# Table of band gap and electron affinity, films that contain sulfur

For 9 films that contain sulfur, the band gap and electron affinity were calculated with r2SCAN in VASP. The values are given below. Relaxation of the structures had been done with LDA in advance.

| crystal | crystal structure | film | band gap (eV) | electron affinity (eV) |
|---|---|---|---|---|
| Sn2Pb3S5(001) | – | 15 Å, Sn at the surface | 0.7 | 3.9 |
| Sb4Te3S3(010) | C2/m | 4.1 Å | 1.5 | 3.5 |
| GeS2(10-11) | P3_221 | 8.0 Å | 0.9 | 5.5 |
| SrS(001) | – | 9 Å, Sr at the surface | 2.9 | 1.8 |
| FeS2(001) | – | 8 Å, S at the surface | 0.9 | 4.2 |
| PdPtSe2S2(010) | P2_1/c | 5.6 Å | 0.3 | 4.9 |
| Pb5SeS4(110) | I4/mmm | 8.8 Å | 1.0 | 3.4 |
| ZrSnS4(110) | Imma | 10.2 Å | 1.5 | 4.9 |
| MgZn3CdS5(11-20) | R3m | 7.7 Å | 3.1 | 3.3 |

- Of all entries, the band gap is largest for MgZn3CdS5(11-20), at 3.1 eV, and smallest for PdPtSe2S2(010), at 0.3 eV.
- Crystals with a larger band gap mostly have a smaller electron affinity.
- ZrSnS4(110) and Sn2Pb3S5(001) run against this. ZrSnS4(110) has the larger band gap (1.5 eV against 0.7 eV), but its electron affinity, 4.9 eV, is larger than the 3.9 eV of Sn2Pb3S5(001).